# Elastic constant C44 and elastic constant C12 of crystals that contain oxygen

We ran MACE-MPA-0+D3(BJ) calculations in MACE 0.3.16 for 9 crystals that contain oxygen. The table shows the resulting elastic constant C44 and elastic constant C12. Not every crystal here is known to be makeable. Calculations like these cannot settle that. Some exist only on paper.

| crystal | structure | C44 (GPa) | C12 (GPa) |
|---|---|---|---|
| HfO2 | P4_2/nmc | 11 | 250 |
| Zr2TiSiO8 | I-4 | 26 | 204 |
| Hf3SnO8 | P-43m | 21 | 149 |
| GeSnO3 | R32 | 32 | 147 |
| PbGeO3 | R32 | 40 | 117 |
| Zn4SiGeO8 | I-4 | 61 | 108 |
| MgTiO3 | cubic perovskite | 53 | 95 |
| HfZnO3 | R3c | 78 | 72 |
| Sr2InSbO6 | P4/mmm | 43 | 64 |

The elastic constant C12 and the elastic constant C44 tend to move in opposite directions. Zn4SiGeO8 and Sr2InSbO6 go against this tendency. Zn4SiGeO8 has the higher elastic constant C12 (108 GPa against 64 GPa), but its elastic constant C44 is higher (61 GPa against 43 GPa). The highest elastic constant C44 in the table belongs to HfZnO3, at 78 GPa. The lowest belongs to HfO2, at 11 GPa.